The table gives calculated band gap, density and mean nearest-neighbour distance for 9 crystals of space group P4/mmm that contain oxygen. The calculations were done in VASP at the PBE+rVV10L level. We did not need any calculation for the mean atomic mass, because it comes straight from the formula.

| crystal | band gap (eV) | density (g/cm³) | mean atomic mass (u) | mean nearest-neighbour distance (Å) |
|---|---|---|---|---|
| Ca2FeCuO4 | 0.00 | 4.541 | 32.94 | 2.07 |
| GaCuO2 | 0.00 | 6.665 | 41.32 | 2.08 |
| Sr2TiSnO6 | 1.85 | 5.604 | 43.78 | 2.14 |
| NaInO | 0.00 | 4.976 | 51.27 | 2.30 |
| Ba2TaGaO6 | 1.13 | 7.583 | 62.13 | 2.16 |
| Ba2ZrTaO6 | 0.00 | 7.418 | 64.28 | 2.23 |
| ZrTiPb2O6 | 1.63 | 8.026 | 64.95 | 2.15 |
| Ba3ZrHf2O9 | 3.27 | 7.505 | 66.95 | 2.27 |
| Ba3Hf2SnO9 | 2.42 | 7.807 | 68.78 | 2.26 |

When we compare the mean atomic mass with the band gap, we see that a higher mean atomic mass usually comes with a larger band gap. One case that goes against this is Ba2ZrTaO6 compared with Sr2TiSnO6. With a mean atomic mass of 64.28 u against 43.78 u, Ba2ZrTaO6 has the higher mean atomic mass, but its band gap of 0.00 eV is smaller than the 1.85 eV of Sr2TiSnO6.